Calculated quantities: mean nearest-neighbour distance, band gap and ionisation energy. Set: 8 films with (110) faces. Method: PBE. Program: VASP 6.6.1.

| crystal | crystal structure | film | mean nearest-neighbour distance (Å) | band gap (eV) | ionisation energy (eV) |
|---|---|---|---|---|---|
| Mg5Zn2O7(110) | – | 10 Å, Zn at the surface | 2.084 | 1.137 | 5.641 |
| CdTe(110) | zinc blende | 4.7 Å | 2.786 | 1.948 | 5.402 |
| AlN(110) | zinc blende | 10.9 Å | 1.864 | 2.533 | 5.564 |
| Mg3Zn2O5(110) | I4/mmm | 4.3 Å | 2.122 | 2.059 | 5.104 |
| GaAs(110) | – | 10 Å, As at the surface | 2.477 | 0.862 | 4.938 |
| Ga5Bi2Sb3(110) | – | 11 Å, Bi at the surface | 2.687 | 0.308 | 4.098 |
| SiO2(110) | I-42d | 10.7 Å | 1.602 | 3.660 | 8.164 |
| MgSiN2(110) | I-42d | 4.9 Å | 1.773 | 1.942 | 4.998 |

On the whole, ionisation energy follows band gap. Entries with a larger band gap mostly show a higher ionisation energy. Compare Mg3Zn2O5(110) (band gap 2.059 eV, ionisation energy 5.104 eV) with Mg5Zn2O7(110) (band gap 1.137 eV, ionisation energy 5.641 eV). Here the crystal with the larger band gap has the lower ionisation energy. The largest value of band gap is found for SiO2(110), the smallest for Ga5Bi2Sb3(110). The two values are 3.660 eV and 0.308 eV.